# A look at Debye temperature, minimum optical phonon frequency and minimum direct gap in crystals of space group Imm2

The table below lists the Debye temperature, minimum optical phonon frequency and minimum direct gap of 13 crystals of space group Imm2, all calculated with PBEsol in VASP.

| crystal | elastic Debye temperature (K) | min. optical phonon at Γ (cm⁻¹) | minimum direct gap (eV) |
|---|---|---|---|
| In2Se2S | 177 | 53.74 | 0.7 |
| ZnCdHgS3 | 224 | 30.36 | 0.6 |
| Zn5Te2Se3 | 251 | 50.71 | 0.8 |
| Mg3Se2S | 269 | 69.45 | 2.6 |
| AlIn2SbP2 | 287 | 50.13 | 0.3 |
| Al3BiAs2 | 295 | 52.81 | 0.6 |
| Al3In2As5 | 309 | 45.15 | 0.9 |
| AlGa2SbAs2 | 310 | 58.19 | 0.4 |
| AlGa4As4P | 358 | 63.01 | 0.9 |
| Ga3AsP2 | 395 | 84.61 | 1.3 |
| GaInBN3 | 609 | 101.32 | 1.1 |
| B3SbAsP | 647 | 136.49 | 0.5 |
| Si4SnC5 | 890 | 150.58 | 0.9 |

Looking at Debye temperature alone, Si4SnC5 leads with 890 K, and In2Se2S trails with 177 K. By and large, the higher the Debye temperature, the higher the minimum optical phonon frequency. Not every pair fits. With a Debye temperature of 309 K, Al3In2As5 is ahead of In2Se2S at 177 K, but its minimum optical phonon frequency of 45.15 cm⁻¹ is lower than the 53.74 cm⁻¹ of In2Se2S. Split the table in two. The 3 crystals that contain sulfur average 223 K in Debye temperature, the remainder 435 K.